## Crystals that contain antimony compared by mean nearest-neighbour distance, Debye temperature and Young's modulus

The table below lists the mean nearest-neighbour distance, Debye temperature and Young's modulus of 12 crystals that contain antimony, as calculated with PBE in Quantum ESPRESSO 7.5.

| crystal | structure | mean nearest-neighbour distance (Å) | elastic Debye temperature (K) | Young's modulus (GPa) |
|---|---|---|---|---|
| Li2TaSbO6 | R3 | 1.98 | 591.49 | 241.81 |
| PbSbAsO6 | P312 | 1.98 | 367.32 | 120.38 |
| Na2NbSbO6 | Fm-3m | 2.14 | 665.45 | 258.15 |
| Al4SbAsP2 | R3m | 2.44 | 402.35 | 98.29 |
| Al2Ga2Sb2AsP | Pm | 2.49 | 308.70 | 82.89 |
| VFeSb | half-Heusler | 2.51 | 363.66 | 158.24 |
| SrCa2SbN | P4/mmm | 2.68 | 372.25 | 104.54 |
| AlGa2Sb3 | I-4m2 | 2.69 | 259.05 | 72.40 |
| Al3InSb4 | P-43m | 2.72 | 253.71 | 66.47 |
| Ta3Sb | Pm-3n | 2.73 | 298.30 | 218.74 |
| GaIn2Sb3 | P3m1 | 2.78 | 199.21 | 52.04 |
| LaSb | rock salt | 3.27 | 221.53 | 73.72 |

Within this set, the highest Debye temperature belongs to Na2NbSbO6 (665.45 K), while the lowest Debye temperature is found for GaIn2Sb3 (199.21 K). In general, the Debye temperature decreases as the mean nearest-neighbour distance increases, although the correspondence is not strict. Al4SbAsP2 departs from this trend. Its mean nearest-neighbour distance is larger than that of PbSbAsO6 (2.44 Å against 1.98 Å), yet its Debye temperature is higher (402.35 K against 367.32 K). A mean Debye temperature of 541.42 K is found for the 3 crystals that contain oxygen, as against 297.64 K for the rest of the table.